## Crystals that contain sodium: density, bulk modulus and shear modulus

The table below lists the density, bulk modulus and shear modulus of 9 crystals that contain sodium, as calculated with SevenNet-0 in SevenNet.

```
crystal      structure  density (g/cm³)  bulk modulus (GPa)  shear modulus (GPa)
CsNaF2            R-3m              4.0                  26                  9.7
Na3LiTa4O12        R32              6.9                 130                 66.7
KNaTaNbO6         Pmmm              5.5                 181                100.3
NaLi3I4          Pm-3m              3.9                  17                  8.3
Na2AlNiF7         Imma              3.3                  59                 33.1
Na3Li4AgS4       P-43m              2.4                  38                 12.0
NaLi3Ta4O12        R32              7.1                 128                 81.4
Na2FeCoO4        P-3m1              4.3                  94                 37.3
RbNa3F4          Pm-3m              2.9                  37                 20.7
```

At the upper end of the bulk modulus values stands KNaTaNbO6, with 181 GPa. At the lower end stands NaLi3I4, with 17 GPa. Taken as a whole, the data suggest that a higher shear modulus is usually accompanied by a higher bulk modulus.

The tendency does not hold for NaLi3Ta4O12 and Na3LiTa4O12. With a shear modulus of 81.4 GPa, NaLi3Ta4O12 exceeds Na3LiTa4O12 (66.7 GPa) in this respect, but its bulk modulus of 128 GPa is lower than that of Na3LiTa4O12, which is 130 GPa. The 3 crystals that contain tantalum have a mean bulk modulus of 146 GPa, against 45 GPa for the remaining entries.